We calculated the density of states near the Fermi level, distance to the site's neighbours and change in volume per atom of 7 point defects in crystals that contain aluminium with PBEsol, using Quantum ESPRESSO, and collected the results in the table below.

| crystal | crystal structure | defect | DOS within 0.4 eV of the Fermi level (states/eV per atom) | mean distance to neighbours (Å) | change in volume (%) |
|---|---|---|---|---|---|
| Al2Au | antifluorite | Pd-doped, cell of 24 atoms | 0.31 | 2.543 | −0.674 |
| AlCu2Ag | Pm | 25% Au | 0.27 | 2.725 | 0.136 |
| Nb3Al | Pm-3n | Ta-doped, cell of 32 atoms | 1.25 | 2.978 | 0.048 |
| CaAl2 | cubic Laves | 12.5% Zr | 0.46 | 3.243 | −2.781 |
| Ti2AlN | P6_3/mmc | 25% Zn | 0.45 | 2.874 | −0.294 |
| Ti3Al8Mo | Imm2 | 12.5% Ga | 0.55 | 2.796 | −0.572 |
| Ti4Al3Mo | Cm | 25% Nb, −3% biaxial strain in the (100) plane | 0.85 | 2.922 | 0.375 |

The largest change in volume per atom belongs to Ti4Al3Mo with 25% Nb (0.375 %), the smallest change in volume per atom to CaAl2 with 12.5% Zr (−2.781 %). In this set, the density of states near the Fermi level and the change in volume per atom seem to vary independently of each other.